Crystals of three elements and their minimum direct gap and effective hole mass

This table collects calculated minimum direct gap and effective hole mass for 7 crystals of three elements, obtained with PW91+SOC as implemented in GPAW. Geometries come from an earlier relaxation with PBEsol.

| crystal | minimum direct gap (eV) | hole mass (mₑ) |
|---|---|---|
| InBN2 (P-4m2) | 0.81 | 0.31 |
| Si3Ge5Sn2 (C2) | 0.56 | 0.08 |
| Ga3SbP2 (I-4m2) | 0.35 | 0.11 |
| ScInN2 (P-4m2) | 1.95 | 1.13 |
| B3SbP2 (I-4m2) | 0.40 | 0.27 |
| GaInN2 (P-4m2) | 0.37 | 0.13 |
| Al3SbP2 (I-4m2) | 1.03 | 0.27 |

Among these crystals, the largest effective hole mass belongs to ScInN2, at 1.13 mₑ, and the smallest to Si3Ge5Sn2, at 0.08 mₑ. Crystals with a larger effective hole mass mostly have a larger minimum direct gap as well. This does not hold for GaInN2 and Si3Ge5Sn2. The effective hole mass of GaInN2 is larger (0.13 mₑ against 0.08 mₑ), while its minimum direct gap is smaller (0.37 eV against 0.56 eV). Split by whether they contain indium, the crystals give mean values of effective hole mass of 0.52 mₑ for the 3 that do and 0.18 mₑ for those that do not.